Calculated lattice parameter a and net spin moment per atom of crystals of space group Pm-3m that contain nitrogen

Listed below are the lattice parameter a and net spin moment per atom of 13 crystals of space group Pm-3m that contain nitrogen. All values are calculated, with PBEsol as the method and Quantum ESPRESSO as the program.

| crystal | a (Å) | net moment per atom (μB) |
|---|---|---|
| Co3PbN | 3.8647 | 0.6 |
| CdCo3N | 3.7855 | 0.6 |
| Mn3InN | 3.8206 | 0.7 |
| Fe3NiN | 3.7104 | 1.5 |
| V3InN4 | 4.2649 | 0.5 |
| Co3InN | 3.7938 | 0.5 |
| Mn3NCl3 | 4.8233 | 2.0 |
| Fe3RhN | 3.7786 | 1.7 |
| Mn3SnN | 3.8185 | 0.5 |
| Mn3NiN | 3.7292 | 1.4 |
| Fe3PdN | 3.7965 | 1.6 |
| Mn3AlN | 3.7223 | 0.6 |
| Mn3PdN | 3.8548 | 1.7 |

The data do not show any evident connection between the lattice parameter a and the net spin moment per atom. An almost identical lattice parameter a, 3.7938 Å for Co3InN and 3.7786 Å for Fe3RhN, does not lead to a similar net spin moment per atom. The values are 0.5 μB and 1.7 μB.